**Crystals of space group Pnnm: calculated formation energy and volume per atom**

The formation energy and volume per atom of 15 crystals of space group Pnnm were determined by PBE calculations in VASP 6.6.1 and are presented below.

| crystal | formation energy (eV/atom) | volume per atom (Å³) |
|---|---|---|
| Ni5Ag2Au8 | 0.091 | 15.47 |
| Ca2NiGe3 | -0.501 | 20.64 |
| ScFe2Co2Ge2 | -0.347 | 13.72 |
| LaFe4Si2 | -0.367 | 15.09 |
| Sr2NiGe3 | -0.459 | 24.43 |
| ErFe4Ge2 | -0.321 | 14.67 |
| Sr3Ni8Pb3 | -0.053 | 19.93 |
| CuS2 | -0.104 | 16.72 |
| SmMn4Ge2 | -0.271 | 15.48 |
| CoCuSn2 | -0.029 | 18.05 |
| CuAs2 | 0.081 | 18.43 |
| AgAs2 | 0.151 | 23.08 |
| Ta6Mn4Au5 | 0.028 | 16.74 |
| Pr3CoNi | -0.130 | 25.17 |
| PrCrRe3Si2 | -0.352 | 16.63 |

Within this table, no clear relation between the formation energy and the volume per atom is apparent. Averaged over the 5 crystals that contain germanium, the formation energy is -0.380 eV/atom. The other crystals average -0.068 eV/atom. Among the crystals considered, AgAs2 has the highest formation energy (0.151 eV/atom), while Ca2NiGe3 has the lowest (-0.501 eV/atom).